Calculated longitudinal speed of sound and Poisson's ratio of crystals that contain gold

What follows is a table of 9 crystals that contain gold together with their longitudinal speed of sound and Poisson's ratio. The values are not measured but calculated, using EAM as implemented in LAMMPS 22 Jul 2025.

| crystal | longitudinal speed of sound (km/s) | Poisson's ratio |
|---|---|---|
| AuMo2 (P-3m1) | 4.89 | 0.33 |
| FeCo2Ni4Au (Pmm2) | 4.67 | 0.34 |
| AgAuPt (C2/c) | 3.64 | 0.39 |
| AuPt (P4/mmm) | 3.63 | 0.40 |
| Au2PdPt (P2/m) | 3.62 | 0.41 |
| Cu4AuPd3 (Pmm2) | 4.07 | 0.38 |
| CoCuAu2Pd2 (Pm) | 4.06 | 0.38 |
| NiAu3 (Cu3Au type) | 3.53 | 0.39 |
| Al12AgAu3 (Im-3m) | 4.42 | 0.38 |

Among these crystals the Poisson's ratio is highest for Au2PdPt, at 0.41, and lowest for AuMo2, at 0.33. The longitudinal speed of sound broadly moves against the Poisson's ratio, so that crystals whose Poisson's ratio is higher tend to have a longitudinal speed of sound that is lower. A departure from this tendency is seen for AuPt and NiAu3. Of the two, AuPt has the higher Poisson's ratio, 0.40 compared with 0.39, whereas its longitudinal speed of sound, 3.63 km/s, is higher than the 3.53 km/s of NiAu3.